# Crystals that contain tellurium: minimum optical phonon frequency and effective electron mass

Listed here are 14 crystals that contain tellurium, each with its minimum optical phonon frequency and effective electron mass as calculated in CP2K at the rev-vdW-DF2 level.

| crystal | min. optical phonon at Γ (cm⁻¹) | electron mass (mₑ) |
|---|---|---|
| ScSbTeSe2 (R3m) | 49.77 | 0.75 |
| GeSnTeSe (R3m) | 62.88 | 0.28 |
| B2Te5 (I4/m) | 83.00 | 0.35 |
| LiInTe2 (P-4m2) | 41.28 | 0.12 |
| AlGeTe3 (P-31m) | 52.08 | 0.09 |
| Sc4GeTe7 (P-3m1) | 17.76 | 0.63 |
| Ba3Te2Se (P-6m2) | 43.19 | 0.49 |
| ZnCd3Te4 (P3m1) | 27.17 | 0.04 |
| GeBiSbTe4 (R3m) | 32.10 | 0.13 |
| Ca3Te2Se (P-6m2) | 59.08 | 0.45 |
| GeSb2Te3Se (R3m) | 40.04 | 0.12 |
| Zn2TeS (P-4m2) | -109.14 | 0.10 |
| ScGeBiTe4 (R3m) | 31.95 | 0.51 |
| Ge2Sn2TeSe3 (Pm) | 26.81 | 0.28 |

Knowing the effective electron mass of a crystal here does not tell you much about its minimum optical phonon frequency, since the two are not related in any obvious way. The highest minimum optical phonon frequency in the table belongs to B2Te5 (83.00 cm⁻¹), and the lowest to Zn2TeS (-109.14 cm⁻¹).

Any row of the table that contains a negative frequency marks an imaginary mode, and a structure with such a mode is not stable in the arrangement shown.